## Crystals that contain silver: volume per atom and net spin moment per atom

Listed are 8 crystals that contain silver together with their volume per atom and net spin moment per atom. The numbers come from calculations with LDA, run in VASP 6.6.1. No calculation is behind the mean atomic mass. It is fixed by the composition given in the formula.

```
crystal,structure,volume per atom (Å³),net moment per atom (μB),mean atomic mass (u)
CoAg,NiAs type,13.235,0.81,83
Cr3Ag3Te3Se2S,Cm,20.837,0.75,88
MnAgPtSn,F-43m,16.099,0.96,119
Co4CuAg3,P-6m2,12.603,0.78,78
GaFeAg2Te4,I-4,27.607,0.39,106
AlCo2Ag,P4/mmm,12.154,0.46,63
Zn2Co4AgAu,P2/m,12.317,0.66,84
Fe2Co3Ag3,P4mm,12.633,1.23,77
```

The volume per atom spans a range from 12.154 Å³ for AlCo2Ag up to 27.607 Å³ for GaFeAg2Te4, which mark the smallest and largest values in the set. There is a general tendency for a higher mean atomic mass to go with a larger volume per atom. Do not expect it to hold for every pair. There are exceptions, Zn2Co4AgAu among them. Its mean atomic mass (84 u) is higher than that of Fe2Co3Ag3 (77 u), while its volume per atom (12.317 Å³) is smaller than that of Fe2Co3Ag3 (12.633 Å³). Among these crystals, 5 contain cobalt. Their mean volume per atom is 12.588 Å³, while the rest have a mean volume per atom of 21.514 Å³.